Computed densities for crystals with the wurtzite structure

I calculated the densities of 17 crystals with the wurtzite structure with PBE in the unnamed plane-wave code and list the results in the table below. I list the mean atomic mass for reference. It follows from the chemical formula rather than from the calculations.

```
crystal,density (g/cm³),mean atomic mass (u)
BN,3.5,12.41
PbO,8.3,111.60
TaN,12.3,97.48
MgI,3.4,75.60
ZnO,5.5,40.69
BeO,3.0,12.51
ZrF,5.6,55.11
BiSb,6.4,165.37
HgTe,7.4,164.09
SiC,3.2,20.05
CdTe,5.5,120.00
HgS,7.2,116.33
ZnS,4.0,48.72
AgCl,4.3,71.66
SiN,3.5,21.05
PtTe,9.8,161.34
InAs,5.3,94.87
```

As a rule, though not without exceptions, the crystals with a higher density are also those whose mean atomic mass is higher. An exception is found for TaN and BiSb: the density of TaN is higher (12.3 g/cm³ against 6.4 g/cm³), yet its mean atomic mass is lower (97.48 u against 165.37 u).

Although the atoms of BiSb are heavier, it is the less dense of the two, because they take up more room: 42.8 Å³ per atom against 13.1 Å³ for TaN. Since density is the mean atomic mass divided by the volume per atom, this larger volume fully accounts for the result. ZnO and MgI form a further counterexample. Here ZnO has the higher density, 5.5 g/cm³ compared with 3.4 g/cm³ for MgI, whereas its mean atomic mass, 40.69 u, is lower than the 75.60 u found for MgI. Density is the mean atomic mass divided by the volume per atom. Thus MgI, with a volume per atom of 36.9 Å³ against 12.3 Å³ for ZnO, ends up less dense although its atoms are heavier. TaN shows the highest density in the table, 12.3 g/cm³, while BeO shows the lowest, 3.0 g/cm³.